Computed values: volume per atom, Young's modulus and elastic constant C13 of crystals of space group P-6m2

Below are the volume per atom, Young's modulus and elastic constant C13 of 18 crystals of space group P-6m2. We calculated them with PET-OMAD-S, using UPET.

```
crystal    volume per atom (Å³)  Young's modulus (GPa)  C13 (GPa)
RbBa2PCl2                34.490                  37.21         10
NaCa6LiN2                28.139                  19.45          4
MgCdAsCl                 25.015                  42.68         23
Lu2Sc2Si3                24.670                  43.36         51
Zr4AlGe                  19.385                 141.61         47
GaIr2Bi                  18.723                 116.53        117
GaIr2Pb                  18.518                  92.52        137
Mg2Cd3Ag3                18.355                  91.92         47
Nb4Se3S                  16.730                 176.74        136
TaWMoAs3                 16.202                 252.29        167
GaIr2As                  16.088                 131.72        145
Nb4SeS3                  15.716                 190.40        138
TaNb4P5                  15.515                 258.29        149
TiNb4AlC2                14.512                 201.77         90
Mo2SiC                   12.225                 361.90        172
Cu6RhIr                  12.028                 129.62        121
HfNbN2                   10.884                 352.56        167
TaNb4CN4                 10.784                 445.37        158
```

Of all the crystals here, Mo2SiC has the highest elastic constant C13: 172 GPa. At the other end sits NaCa6LiN2, with 4 GPa. Here elastic constant C13 and Young's modulus mostly rise together. A higher elastic constant C13 usually comes with a higher Young's modulus. GaIr2Pb and Zr4AlGe break the pattern. With 137 GPa against 47 GPa, GaIr2Pb has the higher elastic constant C13. Its Young's modulus of 92.52 GPa is lower than the 141.61 GPa of Zr4AlGe. Likewise, compare GaIr2As with TiNb4AlC2. With 145 GPa, GaIr2As has the higher elastic constant C13, while TiNb4AlC2 has 90 GPa. Still, the Young's modulus of GaIr2As is lower: 131.72 GPa, whereas TiNb4AlC2 has 201.77 GPa. Take the averages. The 3 crystals that contain tantalum come to 158 GPa in elastic constant C13, and the rest to 94 GPa.